I used the unnamed code with PBEsol to calculate the lattice parameter a, formation energy, Poisson's ratio and transverse speed of sound of 7 crystals of space group Fm-3m that contain nitrogen. The table collects the results.

```
crystal     a (Å)  formation energy (eV/atom)  Poisson's ratio  transverse speed of sound (km/s)
Y6Al2N     9.4911                     -0.6158           0.2200                              3.13
Ca6AuSiN2  9.5174                     -0.7544           0.2266                              3.27
In2Co6CN   7.5820                     -0.0939           0.3011                              3.36
Ca6SiBiN2  9.5830                     -0.8975           0.1955                              3.49
Cr6Cu2CN   7.5159                      0.0302           0.3287                              3.73
Mg2Sc6N    9.0482                     -0.4665           0.2361                              3.74
Ca6SiGeN2  9.4967                     -0.7509           0.2244                              3.80
```

Each step up in lattice parameter a is a step down in formation energy, for every crystal in the table. Separating out the 3 crystals that contain calcium gives a mean formation energy of -0.8009 eV/atom for them and -0.2865 eV/atom for the rest.